Below you will find 12 crystals of space group Cmcm. Their band gap and volume per atom were computed with optB88-vdW in SIESTA. The mean atomic mass in the table is not a calculated result. It follows directly from the formula.

\begin{tabular}{lrrr}
\hline
crystal & mean atomic mass (u) & band gap (eV) & volume per atom (Å³) \\
\hline
MoB & 53 & 0.000 & 10.5 \\
CaBi2 & 153 & 0.000 & 31.7 \\
Pt & 195 & 0.000 & 15.9 \\
Na2AuSb & 91 & 0.476 & 25.8 \\
PbSe & 143 & 0.892 & 30.2 \\
K2CuAs & 54 & 1.236 & 27.4 \\
BaZnSO & 63 & 2.301 & 20.0 \\
MgHgHF3 & 47 & 3.118 & 13.1 \\
Hf3N2O3 & 76 & 3.216 & 14.1 \\
MgCdHF3 & 32 & 4.346 & 12.6 \\
MgZnHF3 & 25 & 5.224 & 11.0 \\
CaSO4 & 23 & 5.731 & 12.8 \\
\hline
\end{tabular}

If you compare pairs of crystals, the one with the higher mean atomic mass mostly also has the larger volume per atom. The tendency does not hold for MoB and CaSO4. The mean atomic mass of MoB is 53 u and that of CaSO4 is 23 u, but the volume per atom of MoB (10.5 Å³) is smaller than that of CaSO4 (12.8 Å³). A further counterexample: Pt has a higher mean atomic mass than K2CuAs (195 u and 54 u), yet the volume per atom of Pt is smaller, at 15.9 Å³ against 27.4 Å³ for K2CuAs.